### Results for films with (110) faces: band gap, ionisation energy and electron affinity

Below are the band gap, ionisation energy and electron affinity of 7 films with (110) faces. All values come from vdW-DF calculations run in SIESTA 5.4.2. Geometries come from a prior relaxation with PBE.

| crystal | crystal structure | film | band gap (eV) | ionisation energy (eV) | electron affinity (eV) |
|---|---|---|---|---|---|
| GaN(110) | zinc blende | 4.8 Å | 1.2 | 5.598 | 4.363 |
| Li3As(110) | Fm-3m | 15.2 Å | 1.3 | 3.856 | 2.602 |
| AgGaS2(110) | I-42d | 8.2 Å | 1.8 | 5.952 | 4.193 |
| Ba2CaMoO6(110) | Fm-3m | 12.0 Å | 2.0 | 4.798 | 2.794 |
| V2Cd2O7(110) | C2/m | 5.5 Å | 2.5 | 7.236 | 4.715 |
| SiC(110) | zinc blende | 4.6 Å, H-capped | 3.1 | 5.535 | 2.447 |
| BiVO4(110) | I4_1/amd | 5.2 Å | 3.2 | 7.644 | 4.482 |

Across the table, BiVO4(110) is at the top end of the ionisation energy range with 7.644 eV, and Li3As(110) is at the bottom end with 3.856 eV. There is a positive tendency: where the electron affinity is larger, the ionisation energy is usually higher.

Compare GaN(110) and AgGaS2(110): the electron affinity is 4.363 eV for GaN(110) and 4.193 eV for AgGaS2(110), so GaN(110) has the larger electron affinity. Its ionisation energy is nevertheless lower, at 5.598 eV against 5.952 eV. A mean ionisation energy of 6.559 eV is found for the 3 crystals that contain oxygen. The other crystals average 5.235 eV.